Using GPAW with PBEsol+D3, band gaps were computed for 9 crystals of four elements, and these values make up the table below. Structural relaxation was not part of these runs: it had been done before with r2SCAN. Mean atomic masses need no calculation of this kind, since they follow from the formula.

\begin{tabular}{lrrr}
\hline
crystal & structure & band gap (eV) & mean atomic mass (u) \\
\hline
AlInSbN & P-4m2 & 0.000 & 69.4 \\
BeCdPb2As4 & I-42m & 0.000 & 104.4 \\
MgCd5Te4Se2 & P3m1 & 0.389 & 104.6 \\
ZnCdHgS3 & P3m1 & 0.442 & 79.1 \\
AlGaIn4P6 & Cm & 0.917 & 61.8 \\
Al3InAs2P2 & Pmm2 & 1.180 & 50.9 \\
Zn2PHSe5 & P-1 & 1.744 & 62.0 \\
Sr2MgSn2O7 & P-42\_1m & 2.329 & 45.7 \\
Cs2NaSbCl6 & Fm-3m & 2.965 & 62.3 \\
\hline
\end{tabular}

As a rule, though not without exceptions, a larger band gap goes with a lower mean atomic mass in this table. Cs2NaSbCl6 runs against this trend. Its band gap is larger than that of Al3InAs2P2 (2.965 eV against 1.180 eV), yet its mean atomic mass is higher (62.3 u against 50.9 u). The 3 crystals that contain cadmium have a mean band gap of 0.277 eV. The others average 1.522 eV.

Keep in mind that PBEsol+D3 usually gives band gaps smaller than those measured.